**Table of electron affinity and mean nearest-neighbour distance for films with (110) faces**

Calculations with LDA, carried out in VASP, yielded the electron affinity and mean nearest-neighbour distance of the 10 films with (110) faces shown in the table.

<table>
<tr><th>crystal</th><th>crystal structure</th><th>film</th><th>electron affinity (eV)</th><th>mean nearest-neighbour distance (Å)</th></tr>
<tr><td>BP(110)</td><td>zinc blende</td><td>9.5 Å</td><td>5.4</td><td>1.914</td></tr>
<tr><td>Sb4Te5Se(110)</td><td>C2/m</td><td>14.2 Å</td><td>4.8</td><td>2.852</td></tr>
<tr><td>BN(110)</td><td>zinc blende</td><td>12.8 Å</td><td>4.5</td><td>1.522</td></tr>
<tr><td>GaCuSe2(110)</td><td>I-42d</td><td>7.8 Å</td><td>4.2</td><td>2.332</td></tr>
<tr><td>ScInN2(110)</td><td>P4/mmm</td><td>4.5 Å</td><td>4.0</td><td>2.167</td></tr>
<tr><td>HfSiO4(110)</td><td>I4_1/amd</td><td>9.2 Å</td><td>3.7</td><td>1.708</td></tr>
<tr><td>MgO(110)</td><td>zinc blende</td><td>6.4 Å</td><td>3.0</td><td>1.893</td></tr>
<tr><td>LuYN2(110)</td><td>P4/mmm</td><td>4.7 Å</td><td>2.7</td><td>2.210</td></tr>
<tr><td>ScAlN2(110)</td><td>P4/mmm</td><td>6.4 Å</td><td>2.6</td><td>2.049</td></tr>
<tr><td>LaLuN2(110)</td><td>P4/mmm</td><td>5.0 Å</td><td>2.4</td><td>2.246</td></tr>
</table>

- Within this set, the mean nearest-neighbour distance gives no clear indication of the electron affinity.
- Although the mean nearest-neighbour distance is almost equal for BP(110) (1.914 Å) and MgO(110) (1.893 Å), the electron affinity differs markedly, being 5.4 eV and 3.0 eV respectively.
- The 5 crystals that contain nitrogen have a mean electron affinity of 3.2 eV, against 4.2 eV for the remaining ones.
- The electron affinity ranges from 2.4 eV for LaLuN2(110) to 5.4 eV for BP(110).